# Crystals that contain aluminium: elastic constant C44 and effective hole mass

Calculations with LDA in VASP gave the elastic constant C44 and effective hole mass of 18 crystals that contain aluminium, which are listed here.

```
crystal,structure,C44 (GPa),hole mass (mₑ)
Ba2TaAlO6,P4/mmm,132.0,1.4
AlBN2,R3m,124.7,0.9
Sc2AlGaO6,P-6m2,123.3,1.1
ScAlO3,R3c,111.1,1.1
Al5GaN6,P31m,110.0,0.7
AlInO3,R3c,101.0,2.7
YAlO3,R-3,82.3,1.6
AlGa4P5,R3m,47.7,0.2
Al4Sb2AsP,I-4,47.0,0.2
Al2CS,P3m1,40.8,0.6
AlSb,zinc blende,38.0,0.2
Al3As2P,P3m1,37.6,0.3
AlP,wurtzite,36.7,0.4
AlAuO2,R-3m,35.9,0.4
LiAlSe2,R-3m,32.0,0.5
AlIn4As2P3,R3m,29.2,0.1
AlGaSbAs,P3m1,28.1,0.1
Li5AlTeN2,P4/mmm,18.2,0.5
```

Ba2TaAlO6 shows the highest elastic constant C44, 132.0 GPa, while Li5AlTeN2 shows the lowest elastic constant C44, 18.2 GPa. The elastic constant C44 and the effective hole mass generally rise together across the table. The tendency does not hold for AlGa4P5 and LiAlSe2. Although AlGa4P5 has the higher elastic constant C44, 47.7 GPa compared with 32.0 GPa, its effective hole mass of 0.2 mₑ is smaller than the 0.5 mₑ of LiAlSe2.